### Calculated bulk modulus, Poisson's ratio and band gap for crystals of space group F-43m

This table contains 10 crystals of space group F-43m with their bulk modulus, Poisson's ratio and band gap, calculated with PBEsol in Quantum ESPRESSO 7.5.

<table>
<tr><th>crystal</th><th>bulk modulus (GPa)</th><th>Poisson's ratio</th><th>band gap (eV)</th></tr>
<tr><td>NaTlGeF6</td><td>35</td><td>0.314</td><td>5.124</td></tr>
<tr><td>Li2AgSn</td><td>56</td><td>0.290</td><td>0.000</td></tr>
<tr><td>Li2AlAg</td><td>57</td><td>0.268</td><td>0.000</td></tr>
<tr><td>Li2CuSn</td><td>59</td><td>0.240</td><td>0.000</td></tr>
<tr><td>Li2AuSn</td><td>66</td><td>0.311</td><td>0.000</td></tr>
<tr><td>LiMgCdPd</td><td>77</td><td>0.341</td><td>0.000</td></tr>
<tr><td>Li2PtSb</td><td>90</td><td>0.339</td><td>0.000</td></tr>
<tr><td>MgAgPdSn</td><td>104</td><td>0.380</td><td>0.000</td></tr>
<tr><td>AlNiCu2</td><td>172</td><td>0.388</td><td>0.000</td></tr>
<tr><td>MgZnGa4O8</td><td>188</td><td>0.315</td><td>2.847</td></tr>
</table>

The largest value of Poisson's ratio belongs to AlNiCu2 (0.388), the smallest to Li2CuSn (0.240). In most cases, the higher the Poisson's ratio, the higher the bulk modulus. The tendency does not hold for NaTlGeF6 compared with Li2CuSn. Although NaTlGeF6 has the higher Poisson's ratio (0.314, against 0.240 for Li2CuSn), its bulk modulus of 35 GPa is lower than the 59 GPa of Li2CuSn. Likewise, LiMgCdPd (Poisson's ratio 0.341, bulk modulus 77 GPa) and MgZnGa4O8 (Poisson's ratio 0.315, bulk modulus 188 GPa) do not follow the tendency: LiMgCdPd has the higher Poisson's ratio, but its bulk modulus is lower. Crystals that contain lithium (6 entries) have a mean Poisson's ratio of 0.298, the others one of 0.349. In the series Li2CuSn 0.240, Li2AgSn 0.290, Li2AuSn 0.311, one element is replaced by the next heavier member of its group, and Poisson's ratio rises at each step.